Table of crystals with the spinel structure: net spin moments per atom

With PBE in SIESTA, the net spin moments per atom were calculated for 10 crystals with the spinel structure. The results are listed in the table. Relaxation of the structures was done beforehand, with PBEsol. The mean atomic mass is not a result of the calculations. It follows from the formula.

| crystal | net moment per atom (μB) | mean atomic mass (u) |
|---|---|---|
| Al2CuO4 | 0.1 | 26 |
| MgV2O4 | 0.6 | 27 |
| MgCr2O4 | 0.9 | 27 |
| MnGa2O4 | 0.7 | 37 |
| NaMo2O4 | 0.4 | 40 |
| Cu2SnO4 | 0.0 | 44 |
| CoRh2O4 | 0.4 | 47 |
| In2NiO4 | 0.3 | 50 |
| Cr2HgS4 | 0.9 | 62 |
| Cr2CuSe4 | 0.7 | 69 |

Averaged over the 3 crystals that contain chromium, the net spin moment per atom is 0.8 μB. Averaged over the others, it is 0.4 μB. A clear link between net spin moment per atom and mean atomic mass is not seen here.